**The surface energy, density of states near the Fermi level and mean nearest-neighbour distance of films with (001) faces from calculation**

We calculated the surface energy, density of states near the Fermi level and mean nearest-neighbour distance of 15 films with (001) faces with PBE in CP2K. The table collects the results.

| crystal | crystal structure | film | surface energy (J/m²) | DOS within 0.2 eV of the Fermi level (states/eV per atom) | mean nearest-neighbour distance (Å) |
|---|---|---|---|---|---|
| NbW2(001) | I4/mmm | 9.7 Å | 4.4 | 1.6 | 2.6959 |
| TaW2(001) | Fmmm | 20.3 Å | 3.2 | 0.6 | 2.7369 |
| TiW2(001) | Fmmm | 13.3 Å | 3.1 | 1.1 | 2.6943 |
| Ta(001) | bcc | 6.6 Å | 2.8 | 1.2 | 2.7884 |
| Ti2NbCN2(001) | Immm | 4.6 Å | 2.5 | 0.4 | 2.1040 |
| Ti2Zn(001) | I4/mmm | 10.7 Å | 2.4 | 1.4 | 2.7434 |
| TiSi2(001) | Fddd | 8.5 Å | 1.9 | 0.8 | 2.5074 |
| NiSi(001) | Pnma | 11.0 Å | 1.9 | 0.4 | 2.2825 |
| RuO2(001) | rutile | 6.2 Å | 1.6 | 0.6 | 1.8769 |
| NbPS(001) | Immm | 17.8 Å | 1.3 | 0.4 | 2.4703 |
| PtGe(001) | Pnma | 6.1 Å | 1.0 | 0.4 | 2.5416 |
| CaSi(001) | Cmcm | 7.7 Å | 0.8 | 0.5 | 2.7491 |
| LaSb(001) | rock salt | 12.9 Å | 0.5 | 0.1 | 3.2324 |
| HfSnSe4(001) | I4_1/a | 10.3 Å | 0.3 | 0.4 | 2.6635 |
| InTe(001) | rock salt | 12.6 Å | 0.2 | 0.4 | 3.0755 |

Of all entries, NbW2(001) has the highest density of states near the Fermi level and LaSb(001) the lowest density of states near the Fermi level, with 1.6 states/eV per atom and 0.1 states/eV per atom. The crystals with a higher density of states near the Fermi level mostly also have a higher surface energy. Ti2Zn(001) runs against this tendency: its density of states near the Fermi level is higher than that of TaW2(001) (1.4 states/eV per atom vs. 0.6 states/eV per atom), but its surface energy is lower (2.4 J/m² vs. 3.2 J/m²). For the 3 crystals that contain tungsten, the mean density of states near the Fermi level is 1.1 states/eV per atom, compared with 0.6 states/eV per atom for the rest.